**Results: formation energy and effective hole mass for crystals of space group Cm**

For 15 crystals of space group Cm I calculated the formation energy and effective hole mass with r2SCAN, using VASP. The results are in the table.

| crystal | formation energy (eV/atom) | hole mass (mₑ) |
|---|---|---|
| Al6Sb5As | -0.30 | 0.2 |
| Al2Ga4SbAs3P2 | -0.45 | 0.2 |
| Zn5Te3Se2 | -0.66 | 0.3 |
| Al2GaAsP2 | -0.63 | 0.3 |
| K3NaAg8S6 | -0.58 | 0.3 |
| Al12SbAs2P9 | -0.66 | 0.3 |
| ZnCd9Hg2S12 | -0.71 | 0.4 |
| Al6As3P2N | -0.67 | 0.4 |
| Tl3AsSe2S | -0.39 | 0.4 |
| MgCd4HgS6 | -0.84 | 0.4 |
| Si4SnC5 | -0.09 | 0.6 |
| Sc2Al3InN6 | -1.34 | 0.8 |
| GaBiO3 | -1.70 | 1.0 |
| Mg3Zn3Cd2O8 | -1.98 | 1.0 |
| Y2AlGa3N6 | -1.08 | 1.3 |

I get the highest formation energy for Si4SnC5, at -0.09 eV/atom, and the lowest formation energy for Mg3Zn3Cd2O8, at -1.98 eV/atom. Sorting by formation energy roughly reverses the order by effective hole mass, since higher formation energies tend to come with smaller effective hole masses. Si4SnC5 and Zn5Te3Se2 go against this. Si4SnC5 has the higher formation energy of the two, -0.09 eV/atom compared with -0.66 eV/atom, but its effective hole mass, 0.6 mₑ, is larger than the 0.3 mₑ of Zn5Te3Se2. Mean formation energy: -0.52 eV/atom for the 6 crystals that contain arsenic, -1.00 eV/atom for the others.